For this exercise, the minimum direct gap and ionisation energy of 10 sheets that contain zirconium were calculated with r2SCAN, using VASP 6.6.1, and collected in the table below. The structures used here had first been relaxed with a different method, PBE+D3(BJ).

| crystal | form | minimum direct gap (eV) | ionisation energy (eV) |
|---|---|---|---|
| ZrP2H2O6 | single layer | 4.904 | 6.87 |
| ZrNCl | 2 layers | 2.463 | 6.87 |
| ZrS2 | single layer | 2.016 | 6.71 |
| ZrTiN2Cl2 | single layer | 1.920 | 6.99 |
| ZrHf2S6 | single layer | 1.589 | 6.68 |
| ZrSe2 | 5 layers | 1.331 | 5.83 |
| ZrSnSe3S | single layer | 1.315 | 6.31 |
| ZrSnS4 | 4 layers | 1.147 | 6.76 |
| ZrHf2Se3S3 | single layer | 1.075 | 6.05 |
| Zr2Hf2Se3S5 | 2 layers | 0.911 | 6.16 |

The largest minimum direct gap in the table belonged to ZrP2H2O6, at 4.904 eV, while Zr2Hf2Se3S5 had the smallest minimum direct gap, at 0.911 eV. Crystals with a higher ionisation energy mostly had a larger minimum direct gap as well, though the tendency was not strict. This did not hold for ZrSnS4 and ZrHf2S6. Although the ionisation energy was higher for ZrSnS4 (6.76 eV) than for ZrHf2S6 (6.68 eV), the minimum direct gap of ZrSnS4 (1.147 eV) was smaller than that of ZrHf2S6 (1.589 eV). Averaged over the 6 crystals that contain sulfur, the minimum direct gap was 1.342 eV. The remaining crystals averaged 2.655 eV.